For 9 point defects in crystals that contain arsenic, the following table gives the change in volume per atom and distance to the site's neighbours as calculated with PBE in GPAW.

```
crystal      crystal structure                      defect  change in volume (%)  mean distance to neighbours (Å)
BAs                zinc blende  Sn-doped, cell of 32 atoms                 1.708                           2.2306
GaAl3As4                 P-4m2  Zn-doped, cell of 32 atoms                -0.186                           2.4780
ZnSnAsP                   Pmm2                    12.5% Si                -0.484                           2.4901
Ga2In2AsP3                  Pm                      25% Cd                 2.291                           2.5553
Al8As5P3                    Cm  Se-doped, cell of 32 atoms                -0.292                           2.5570
TaNbAsP                     Cm                    16.7% Si                 0.438                           2.5775
AlGa3Bi2As2                 Pm                    16.7% Si                 0.313                           2.6287
In6SbAs4P                   R3  Ge-doped, cell of 24 atoms                 0.116                           2.6416
SbAs4                     C2/m  Bi-doped, cell of 30 atoms                 0.936                           3.1072
```

We find no clear connection between the distance to the site's neighbours and the change in volume per atom of these crystals. Although Ga2In2AsP3 with 25% Cd and Se-doped Al8As5P3 share almost the same distance to the site's neighbours (2.5553 Å and 2.5570 Å), their change in volume per atom is clearly different, 2.291 % and -0.292 %.